**Computed longitudinal speed of sound and Fermi velocity of selected crystals that contain cadmium**

The table below gives the longitudinal speed of sound and Fermi velocity of 7 crystals that contain cadmium, all calculated with PBEsol in VASP.

```
crystal    structure  longitudinal speed of sound (km/s)  mean Fermi velocity (×10⁵ m/s)
Al2Cd      CdI2 type                                 4.3                           12.21
CaCdAu2      Heusler                                 3.1                            9.42
Cd3Ni     Cu3Au type                                 3.8                            8.44
ZnCdNiSn        P3m1                                 3.7                            7.65
CdHgS2        P4/mmm                                 3.9                            5.37
CdSnSb2         P3m1                                 3.1                            3.52
YCd        CsCl type                                 3.9                            3.07
```

Within this set, knowing the longitudinal speed of sound of a crystal says little about its Fermi velocity.